### Calculated density and formation energy of crystals that contain iodine

We report here the density and formation energy of 11 crystals that contain iodine, as calculated at the PET-OMAD-S level in UPET. The mean atomic mass is not a calculated quantity but follows directly from the chemical formula.

```
crystal        structure  density (g/cm³)  formation energy (eV/atom)  mean atomic mass (u)
MgScTe2I            P2/m              5.2                     -0.8666                  90.3
Na4I3Br            Pm-3m              3.7                     -1.4343                  69.1
LiI            NiAs type              4.4                     -1.3398                  66.9
CsRbSnI4Br2        I-4m2              4.7                     -1.1487                 111.6
BaCaIN              Pmm2              4.0                     -1.0446                  79.6
AgHgTeI             Pmma              6.9                     -0.2113                 140.7
AgAuHg2Te2I2      Pmc2_1              7.7                     -0.1714                 151.9
Cu2IN              I-4m2              5.8                      0.3001                  67.0
CsRbSnI3Br3           C2              4.6                     -1.2030                 106.4
Cs8Mg4SbAs3I4         P1              3.9                     -0.8577                 100.7
BaPbPI              Pmm2              4.5                     -0.6329                 125.6
```

The formation energy and the density broadly increase together across the table. Cs8Mg4SbAs3I4 and CsRbSnI3Br3 depart from this pattern: with -0.8577 eV/atom against -1.2030 eV/atom, Cs8Mg4SbAs3I4 has the higher formation energy, yet its density of 3.9 g/cm³ is lower than the 4.6 g/cm³ found for CsRbSnI3Br3.

Values of the formation energy range from -1.4343 eV/atom for Na4I3Br to 0.3001 eV/atom for Cu2IN. Separating the table into the 3 crystals that contain bromine and the others gives mean formation energies of -1.2620 eV/atom and -0.6030 eV/atom respectively.